### Crystals of space group Amm2: bulk modulus, longitudinal speed of sound and minimum optical phonon frequency

We ran MACE-MPA-0 calculations in MACE 0.3.16 for 11 crystals of space group Amm2. The table shows the resulting bulk modulus, longitudinal speed of sound and minimum optical phonon frequency.

| crystal | bulk modulus (GPa) | longitudinal speed of sound (km/s) | min. optical phonon at Γ (cm⁻¹) |
|---|---|---|---|
| La2CdSi | 45 | 3.51 | 55.2 |
| KHf2AlO6 | 59 | 4.45 | 63.8 |
| Li8SiSnO8 | 83 | 6.99 | 109.8 |
| Zn7CuO8 | 125 | 5.63 | 70.0 |
| Ni3Cu3Sn2 | 131 | 4.62 | 82.8 |
| Al3NiCuRh | 147 | 5.92 | 106.5 |
| IrMoO5 | 151 | 5.82 | 38.2 |
| GePN3 | 173 | 8.90 | 112.0 |
| Co5NiSi3 | 206 | 6.45 | 85.2 |
| PdWMoSi3 | 214 | 5.82 | 70.4 |
| NbW2Mo3 | 322 | 6.14 | 119.0 |

In most cases, the crystal with the higher minimum optical phonon frequency also has the higher longitudinal speed of sound. Compare Ni3Cu3Sn2 and IrMoO5. Ni3Cu3Sn2 has a higher minimum optical phonon frequency (82.8 cm⁻¹, against 38.2 cm⁻¹ for IrMoO5), but a lower longitudinal speed of sound (4.62 km/s, against 5.82 km/s). In longitudinal speed of sound, La2CdSi sits at the bottom with 3.51 km/s. GePN3 sits at the top with 8.90 km/s.